**Substitution energy, change in volume per atom and distance to the site's neighbours of lead-doped crystals, calculated values**

Using SevenNet 0.13.0 at the SevenNet-l3i5 level, I obtained the substitution energy, change in volume per atom and distance to the site's neighbours of 8 lead-doped crystals, as listed below.

\begin{tabular}{lrrrrr}
\hline
crystal & crystal structure & defect & substitution energy (eV) & change in volume (\%) & mean distance to neighbours (Å) \\
\hline
ScN & rock salt & Pb-doped, cell of 32 atoms & 6.705 & 2.47 & 2.3478 \\
Al2GaAsP2 & P3m1 & Pb-doped, cell of 24 atoms & 1.874 & 3.29 & 2.6716 \\
V3Al & Pm-3n & Pb-doped, cell of 32 atoms & 1.026 & 1.95 & 2.8070 \\
TiNb4AlC2 & P-6m2 & Pb-doped, cell of 32 atoms & 0.895 & 1.30 & 3.0398 \\
HfTiN & Cmmm & Pb-doped, cell of 24 atoms & 3.193 & 3.00 & 2.5545 \\
Y3Sc2AlN6 & P3m1 & Pb-doped, cell of 36 atoms & 6.104 & 1.70 & 2.4087 \\
Sr4SnO6 & R-3c & Pb-doped, cell of 44 atoms & 2.496 & 0.95 & 2.2128 \\
Sr2SnS4 & Ama2 & Pb-doped, cell of 28 atoms & 1.257 & 0.46 & 2.5365 \\
\hline
\end{tabular}

In most cases, the crystal with the larger distance to the site's neighbours has the lower substitution energy. Not every pair follows this. For Pb-doped Y3Sc2AlN6 the distance to the site's neighbours is 2.4087 Å and for Pb-doped Sr4SnO6 it is 2.2128 Å, so Pb-doped Y3Sc2AlN6 has the larger distance to the site's neighbours, yet the substitution energy of Pb-doped Y3Sc2AlN6, 6.104 eV, is higher than that of Pb-doped Sr4SnO6, 2.496 eV.

Among these crystals, the substitution energy of Pb-doped ScN is highest, at 6.705 eV, while that of Pb-doped TiNb4AlC2 is lowest, at 0.895 eV. Split into two groups, the table gives a mean substitution energy of 5.334 eV for the 3 crystals that contain nitrogen and 1.510 eV for all others.